Calculated distance to the site's neighbours and change in volume per atom of barium-doped crystals

In this example we consider 7 barium-doped crystals. For each of them the distance to the site's neighbours and change in volume per atom were calculated at the SevenNet-0+D3(BJ) level using SevenNet, and the results are collected in the following table.

| crystal | crystal structure | defect | mean distance to neighbours (Å) | change in volume (%) |
|---|---|---|---|---|
| SrF2 | fluorite | Ba-doped, cell of 24 atoms | 2.6356 | 2.812 |
| K3SbO4 | P2/c | Ba-doped, cell of 32 atoms | 2.6738 | 2.236 |
| RbBr | Immm | Ba-doped, +3% biaxial strain in the (110) plane, cell of 32 atoms | 3.2639 | -0.077 |
| Rb2NaFeF6 | Fm-3m | Ba-doped, cell of 40 atoms | 2.9043 | 0.374 |
| HfSiO4 | I4_1/amd | Ba-doped, cell of 48 atoms | 2.5359 | 5.306 |
| Y2O3 | Ia-3 | Ba-doped, cell of 40 atoms | 2.5967 | 2.550 |
| SrC2 | I4/mmm | Ba-doped, cell of 24 atoms | 2.9989 | 2.695 |

In most cases, a crystal whose distance to the site's neighbours is larger has a change in volume per atom that is smaller. The tendency does not hold for every pair. Compare Ba-doped SrC2 and Ba-doped K3SbO4: Ba-doped SrC2 has the larger distance to the site's neighbours (2.9989 Å against 2.6738 Å), while its change in volume per atom is larger (2.695 % against 2.236 %). Among these crystals, the distance to the site's neighbours is largest for Ba-doped RbBr and smallest for Ba-doped HfSiO4, with values of 3.2639 Å and 2.5359 Å respectively.